# Results for crystals that contain platinum: density and volume per atom

For 19 crystals that contain platinum, the density and volume per atom were calculated with PBEsol, using VASP. The results are given in the table below.

| crystal | density (g/cm³) | volume per atom (Å³) |
|---|---|---|
| PtSn3S8 (R-3m) | 4.96 | 22.53 |
| PtSnTe2S2 (P2/m) | 7.22 | 24.28 |
| PdPtTeS (Pmm2) | 8.68 | 22.06 |
| TiAlCuPt (F-43m) | 9.82 | 14.10 |
| Nb2PdPtSi2 (Pmn2_1) | 10.11 | 14.88 |
| MnFeNi5Pt (P4/mmm) | 10.89 | 11.42 |
| YScPt2Bi2 (P-4m2) | 11.13 | 23.43 |
| TiPt7Si8 (Pm) | 11.39 | 14.93 |
| Cu5Pt (P2/m) | 11.73 | 12.10 |
| TiNi2Pt (Heusler) | 11.82 | 12.66 |
| InHgPt (P3m1) | 13.04 | 21.67 |
| Ni3Pt (Imm2) | 13.10 | 11.76 |
| Nb3Pt4 (I4/mmm) | 15.47 | 16.24 |
| FeCo6Pt7 (C2/m) | 16.21 | 12.99 |
| MnFe2Pt5 (I4/mmm) | 16.86 | 14.06 |
| LiPd3Pt6 (Pm) | 17.10 | 14.53 |
| Ag2Pt3 (C2/m) | 17.11 | 15.54 |
| Pt3Ge (I4/mcm) | 18.18 | 15.02 |
| Au4Pt (R-3m) | 19.74 | 16.54 |

Of all crystals listed, Au4Pt has the highest density (19.74 g/cm³), while PtSn3S8 has the lowest (4.96 g/cm³). The density and the volume per atom show no clear relation in this table.

Dividing the mean atomic mass, in u, by the volume per atom, in Å³, and multiplying by 1.6605 yields the density in g/cm³. Averaged over the 3 crystals that contain sulfur, the density is 6.95 g/cm³. For the remaining crystals the mean is 13.98 g/cm³.